A table of band gaps for crystals that contain oxygen

For 10 crystals that contain oxygen, we calculate the band gaps with HSE06@PBE, running the calculations in GPAW, and collect the results in the table below. All calculations start from crystal structures that r2SCAN has already relaxed. The mean atomic mass is simple arithmetic on the formula, not an output of the calculations.

```
crystal              band gap (eV)  mean atomic mass (u)
NbRhO4 (I4_1md)              2.570                 43.30
ZrSi3O8 (Cmmm)               3.354                 25.29
Na2TeO3 (Pma2)               3.739                 36.93
MoPbO4 (I4_1/a)              3.976                 61.19
SnSiO4 (I4_1md)              4.386                 35.13
Mg5Zn2O7 (C2/m)              4.895                 26.02
Si3SnO8 (Cmmm)               5.502                 27.58
Y3AlO6 (R3)                  6.357                 38.97
Lu2Si2O7 (C2/m)              6.591                 47.10
Li2O (antifluorite)          6.697                  9.96
```

The mean atomic mass and the band gap show no clear relation in this table.